Crystals of the CsCl type and their lattice parameter a, Fermi velocity and density of states near the Fermi level

Calculations with AM05 in SIESTA 5.4.2 provide the lattice parameter a, Fermi velocity and density of states near the Fermi level of 9 crystals of the CsCl type, which are given in the table below.

| crystal | a (Å) | mean Fermi velocity (×10⁵ m/s) | DOS within 0.2 eV of the Fermi level (states/eV per atom) |
|---|---|---|---|
| SrCd | 3.978 | 6.04 | 0.65 |
| PtRu | 3.070 | 4.02 | 1.41 |
| CdAg | 3.309 | 14.80 | 0.25 |
| CuSn | 3.310 | 12.79 | 0.38 |
| CaCd | 3.754 | 7.26 | 0.62 |
| InCu | 3.234 | 10.87 | 0.38 |
| MgAg | 3.296 | 13.00 | 0.29 |
| BaCd | 4.133 | 6.91 | 0.64 |
| AgRu | 3.105 | 3.65 | 1.48 |

BaCd shows the largest lattice parameter a in the table (4.133 Å), while the smallest belongs to PtRu (3.070 Å). Knowing the lattice parameter a of a crystal in this table does not allow a reliable estimate of its Fermi velocity.

Consider the series CaCd 3.754 Å, SrCd 3.978 Å, BaCd 4.133 Å. Only one element differs from step to step, each time the next one down its group, and the lattice parameter a becomes larger at each step. A mean lattice parameter a of 3.793 Å is found for the 4 crystals that contain cadmium, compared with 3.203 Å for the rest.